A table of elemental crystals with their Poisson's ratio, elastic constant C12, elastic constant C13 and elastic constant C11

Below are 14 elemental crystals. Their Poisson's ratio, elastic constant C12, elastic constant C13 and elastic constant C11 come from MEAM calculations carried out in LAMMPS 22 Jul 2025.

<table>
<tr><th>crystal</th><th>Poisson's ratio</th><th>C12 (GPa)</th><th>C13 (GPa)</th><th>C11 (GPa)</th></tr>
<tr><td>Li (R-3m)</td><td>0.32</td><td>11.5</td><td>6</td><td>21.15</td></tr>
<tr><td>Li (hcp)</td><td>0.33</td><td>11.9</td><td>6</td><td>20.75</td></tr>
<tr><td>Mg (hcp)</td><td>0.28</td><td>26.1</td><td>21</td><td>63.09</td></tr>
<tr><td>Mg (R-3m)</td><td>0.28</td><td>26.1</td><td>21</td><td>63.50</td></tr>
<tr><td>Y (hcp)</td><td>0.28</td><td>30.1</td><td>28</td><td>77.99</td></tr>
<tr><td>Al (hcp)</td><td>0.32</td><td>60.1</td><td>50</td><td>129.45</td></tr>
<tr><td>Si (P6_3/mmc)</td><td>0.17</td><td>66.9</td><td>-38</td><td>193.86</td></tr>
<tr><td>Ti (hcp)</td><td>0.32</td><td>80.6</td><td>75</td><td>170.64</td></tr>
<tr><td>Zr (P6/mmm)</td><td>0.37</td><td>81.9</td><td>49</td><td>154.70</td></tr>
<tr><td>Ni (hcp)</td><td>0.29</td><td>139.3</td><td>92</td><td>334.99</td></tr>
<tr><td>Pd (hcp)</td><td>0.38</td><td>169.7</td><td>140</td><td>283.37</td></tr>
<tr><td>Pd (P6_3/mmc)</td><td>0.38</td><td>170.7</td><td>144</td><td>276.99</td></tr>
<tr><td>Pt (hcp)</td><td>0.38</td><td>241.2</td><td>230</td><td>403.52</td></tr>
<tr><td>C (P6_3/mmc)</td><td>0.23</td><td>352.6</td><td>44</td><td>895.06</td></tr>
</table>

The elastic constant C13 ranges from -38 GPa for Si to 230 GPa for Pt. Crystals with a higher elastic constant C13 mostly have a higher elastic constant C12 as well. Ni and C go against this tendency: Ni has the higher elastic constant C13 (92 GPa against 44 GPa), yet its elastic constant C12, 139.3 GPa, is lower than that of C, 352.6 GPa.